# The minimum direct gap, electron affinity and ionisation energy of films that contain hafnium

Using SIESTA 5.4.2 with LDA, the minimum direct gap, electron affinity and ionisation energy were computed for 10 films that contain hafnium. The table below summarises the results. These calculations were based on structures that had earlier been relaxed with PBE.

\begin{tabular}{lrrrrr}
\hline
crystal & crystal structure & film & minimum direct gap (eV) & electron affinity (eV) & ionisation energy (eV) \\
\hline
HfGeO4(001) & I4\_1/a & 10.6 Å & 3.644 & 4.3 & 7.8 \\
HfCdO3(001) & C2/m & 14.1 Å & 2.487 & 4.0 & 6.5 \\
HfNbO4(010) & Pmmn & 7.2 Å & 0.163 & 3.5 & 3.7 \\
HfO2(100) & Pca2\_1 & 7.9 Å & 3.883 & 3.4 & 7.3 \\
HfWO4(100) & P-1 & 5.0 Å & 0.355 & 3.2 & 3.6 \\
HfAl2PbO6(11-20) & P-3m1 & 7.0 Å & 1.780 & 3.2 & 5.0 \\
HfC(110) & zinc blende & 3.6 Å & 0.764 & 3.0 & 3.7 \\
CaHfPN(11-20) & R3m & 7.0 Å & 0.982 & 3.0 & 3.8 \\
HfSiC2(11-20) & P6\_3mc & 8.3 Å & 1.090 & 2.9 & 3.9 \\
ZrHfO4(110) & I4\_1/a & 7.2 Å & 3.546 & 2.8 & 6.2 \\
\hline
\end{tabular}

The ionisation energy and the minimum direct gap generally rose together: a higher ionisation energy mostly went with a larger minimum direct gap. One exception was HfGeO4(001), whose ionisation energy of 7.8 eV was higher than the 7.3 eV of HfO2(100), while its minimum direct gap, 3.644 eV, was smaller than that of HfO2(100), 3.883 eV. The highest ionisation energy in the table was that of HfGeO4(001) (7.8 eV), and the lowest was that of HfWO4(100) (3.6 eV). A mean ionisation energy of 5.7 eV was found for the 7 crystals that contain oxygen, against 3.8 eV for the rest.